## Computed densities of states near the Fermi level across crystals with the rock-salt structure

So far, 10 crystals with the rock-salt structure have been calculated with AM05 in Elk 10.4.9, and their densities of states near the Fermi level are listed in the table. Relaxation of the structures had been done with PBEsol before this step. The column of mean atomic masses follows from each formula and needs no calculation.

```
crystal  mean atomic mass (u)  DOS within 0.2 eV of the Fermi level (states/eV per atom)
ScP                     37.97                                                       0.13
SnAs                    96.82                                                       0.31
TiC                     29.94                                                       0.15
HfC                     95.25                                                       0.15
YSb                    105.33                                                       0.15
HfN                     96.25                                                       0.30
ZrN                     52.62                                                       0.32
SnP                     74.84                                                       0.31
TiN                     30.94                                                       0.40
ScN                     29.48                                                       0.03
```

Across these crystals, mean atomic mass does not follow density of states near the Fermi level in any obvious way. Among these crystals, TiN has the highest density of states near the Fermi level (0.40 states/eV per atom) and ScN the lowest (0.03 states/eV per atom).